For 17 crystals of four elements, the shear modulus, minimum optical phonon frequency and volume per atom were calculated with PET-OMat-S in UPET 0.3.1 and collected in the table below.

| crystal | structure | shear modulus (GPa) | min. optical phonon at Γ (cm⁻¹) | volume per atom (Å³) |
|---|---|---|---|---|
| GeSnTeSe | P4/mmm | 25 | -123.0 | 27.934 |
| YMgBiSb | P4/nmm | 22 | 48.9 | 27.073 |
| Sr2AgAuP2 | P-6m2 | 35 | 61.6 | 23.663 |
| ZrPt2SnS8 | C2/m | 23 | -101.0 | 22.280 |
| Cd3Cu3SeS5 | Cm | 14 | 36.7 | 22.124 |
| Cu2B2Te3S | C2 | 43 | 56.0 | 19.742 |
| In2AgAuPd2 | P-6m2 | 13 | -45.3 | 18.332 |
| In2Ni3Pd3Sb2 | Pmm2 | 28 | 44.7 | 17.777 |
| Nb4Zn3Al6Si3 | Pmm2 | 84 | 98.4 | 15.454 |
| Nb2CoNi2Si4 | P3m1 | 51 | 87.3 | 14.715 |
| Nb3Co6PtW3 | Cm | 102 | 68.7 | 13.744 |
| Ni3RuSi2Ge2 | Pm | 73 | 115.7 | 13.312 |
| Ti4Cr2CN | P-3m1 | 23 | 45.0 | 12.757 |
| Ni3PdSiGe | Pmma | 57 | -50.7 | 12.554 |
| Nb4WCN4 | R3m | 97 | 78.5 | 11.042 |
| NbV2FeO8 | C2/m | 91 | -125.7 | 10.958 |
| NbWMoC3 | Amm2 | 203 | 147.9 | 10.886 |

The shear modulus ranged from 13 GPa for In2AgAuPd2 to 203 GPa for NbWMoC3. The table showed a tendency for crystals of higher shear modulus to have a smaller volume per atom. Compared with In2AgAuPd2, GeSnTeSe had a higher shear modulus, 25 GPa against 13 GPa, but a larger volume per atom, 27.934 Å³ against 18.332 Å³, contrary to the tendency. Averaged over the 3 crystals that contain tungsten, the shear modulus was 134 GPa, and over the rest 42 GPa. In the table of phonon frequencies, negative values stood for imaginary frequencies, which showed that the structure was not stable in this form.